### Data for crystals that contain gallium: calculated Grüneisen parameter and elastic constant C33

The table below lists the Grüneisen parameter and elastic constant C33 of 8 crystals that contain gallium. All values were calculated with PET-OMAD-S in UPET.

```
crystal	structure	Grüneisen parameter at 300 K	C33 (GPa)
SrGa2	P6/mmm	1.7	46.07
AlGaHgS4	I-4	0.7	56.99
Ga2CdSe4	I-4	0.6	53.02
GaB2Sb3	P3m1	0.6	167.19
GaInAs2	P-4m2	0.6	85.24
GaInP2	P3m1	0.6	149.24
Al3GaSb4	I-42m	0.4	73.85
Ti3Ga	P6_3/mmc	0.2	213.30
```

The Grüneisen parameter and the elastic constant C33 tend to run in opposite directions here. Where the Grüneisen parameter is larger, the elastic constant C33 is mostly lower. GaB2Sb3 and Al3GaSb4 show an exception. The Grüneisen parameter is larger for GaB2Sb3 (0.6, against 0.4 for Al3GaSb4), yet the elastic constant C33 of GaB2Sb3 is higher: 167.19 GPa against 73.85 GPa. The largest Grüneisen parameter in the table belongs to SrGa2 (1.7). The smallest Grüneisen parameter belongs to Ti3Ga (0.2).